The table below lists the shear modulus, density and longitudinal speed of sound of 9 crystals that contain manganese, all calculated with MEAM in LAMMPS.

| crystal | structure | shear modulus (GPa) | density (g/cm³) | longitudinal speed of sound (km/s) |
|---|---|---|---|---|
| MnFeCo3Ni3 | R-3m | 82.5 | 8.559 | 6.06 |
| MnFe2Ni9 | P-3m1 | 82.4 | 8.539 | 5.84 |
| MnFe6 | C2/m | 82.2 | 7.829 | 5.92 |
| MnFe4Co6Ni5 | Fmmm | 80.4 | 8.493 | 6.01 |
| MnFe4Ni11 | Cm | 80.1 | 8.464 | 5.80 |
| Mn2FeCo2Ni7 | Pm | 77.7 | 8.530 | 5.82 |
| MnFe3 | Cmmm | 77.1 | 7.792 | 5.86 |
| MnFe2 | Fmmm | 74.2 | 7.757 | 5.80 |
| Mn2CoNi | Pmmm | 61.8 | 8.181 | 5.58 |

There is a general tendency for the longitudinal speed of sound to be higher in crystals whose shear modulus is higher. MnFe2Ni9 and MnFe4Co6Ni5 go against this: MnFe2Ni9 has the higher shear modulus of the two (82.4 GPa against 80.4 GPa), yet its longitudinal speed of sound is lower (5.84 km/s against 6.01 km/s). Of all the crystals in the table, MnFeCo3Ni3 shows the highest longitudinal speed of sound (6.06 km/s) and Mn2CoNi the lowest (5.58 km/s). Some of the crystals considered here exist only on paper, and calculations of this kind cannot tell whether all of them can be made.